Table of calculated formation energy and volume per atom for crystals of space group Cm

Calculations with UPET 0.3.1 at the PET-OMAD-S level yielded the formation energy and volume per atom reported below for 11 crystals of space group Cm. The column of mean atomic masses is derived from the formulas and is not a result of the calculations.

| crystal | formation energy (eV/atom) | volume per atom (Å³) | mean atomic mass (u) |
|---|---|---|---|
| Cs4Sb3Br3 | -1.01 | 44.68 | 114 |
| YScGa4N6 | -0.94 | 12.68 | 41 |
| AlInS3 | -0.79 | 20.70 | 48 |
| Al2InBN4 | -0.77 | 10.34 | 29 |
| TaMoSi2Ge2 | -0.38 | 14.59 | 80 |
| GeSnSb4Se8 | -0.21 | 26.90 | 94 |
| ZrSiGe4Sn2 | 0.05 | 24.59 | 81 |
| Si3Ge3Sn2 | 0.06 | 24.20 | 67 |
| TaSi3Ge2C2 | 0.07 | 14.17 | 54 |
| Ge5Sn3 | 0.07 | 27.07 | 90 |
| Ge9C | 0.20 | 20.15 | 67 |

The mean atomic mass and the volume per atom tend to increase together, so that crystals whose mean atomic mass is higher mostly show a larger volume per atom. Not all pairs follow the trend. For TaMoSi2Ge2, the mean atomic mass is higher than for AlInS3 (80 u against 48 u), while the volume per atom of TaMoSi2Ge2 (14.59 Å³) is smaller than that of AlInS3 (20.70 Å³). Of all entries, Cs4Sb3Br3 shows the largest volume per atom, 44.68 Å³, and Al2InBN4 the smallest, 10.34 Å³.